# Calculated mean nearest-neighbour distance and maximum atomic spin moment for crystals that contain boron

For 6 crystals that contain boron, the table reports the mean nearest-neighbour distance and maximum atomic spin moment, computed at the PBEsol level in CP2K 2026.2.

| crystal | structure | mean nearest-neighbour distance (Å) | max. spin moment of an atom (μB) |
|---|---|---|---|
| MnB2 | P6/mmm | 1.8959 | 2.042 |
| FeNiB2 | Amm2 | 1.9491 | 1.222 |
| MnCo2NiB4 | Pm | 1.9570 | 1.174 |
| FeCoB2 | Amm2 | 1.9576 | 1.027 |
| FePtB2 | Amm2 | 2.0217 | 1.434 |
| CeIr3B | Pm-3m | 2.2867 | 0.000 |

Across the table, the mean nearest-neighbour distance mostly falls as the maximum atomic spin moment rises, though not in every case. The tendency does not hold for FePtB2 and MnCo2NiB4. Although the maximum atomic spin moment of FePtB2 is larger (1.434 μB compared with 1.174 μB), its mean nearest-neighbour distance, 2.0217 Å, is larger than that of MnCo2NiB4, 1.9570 Å. The mean nearest-neighbour distance ranges from 1.8959 Å for MnB2 to 2.2867 Å for CeIr3B.